Calculations with r2SCAN in VASP gave the mean nearest-neighbour distance and band gap of 12 crystals of space group R-3, which the table reports. The calculations do not determine the mean atomic mass, which the formula gives.

```
crystal    mean nearest-neighbour distance (Å)  mean atomic mass (u)  band gap (eV)
Si                                        2.35                 28.09           0.00
SrSnB2O6                                  1.56                 32.39           4.61
NaNbO3                                    1.98                 32.78           4.56
Si3Ge                                     2.36                 39.22           0.00
CdSnF6                                    2.01                 43.14           4.80
NbAl10W                                   2.71                 45.55           0.00
Sr2LaRuO6                                 2.12                 51.12           1.09
BaBiO3                                    2.27                 78.86           0.33
La3Co2                                    2.66                106.92           0.00
PdPt3As8                                  2.45                107.59           0.00
La3Rh2                                    2.93                124.51           0.00
La3Ir2                                    2.94                160.23           0.00
```

Of all entries, La3Ir2 has the largest mean nearest-neighbour distance (2.94 Å) and SrSnB2O6 the smallest mean nearest-neighbour distance (1.56 Å). Across the table, the band gap mostly decreases as the mean nearest-neighbour distance increases. The tendency does not hold for CdSnF6 compared with SrSnB2O6. Although the mean nearest-neighbour distance of CdSnF6 is larger, at 2.01 Å against 1.56 Å, its band gap of 4.80 eV is larger than the 4.61 eV of SrSnB2O6.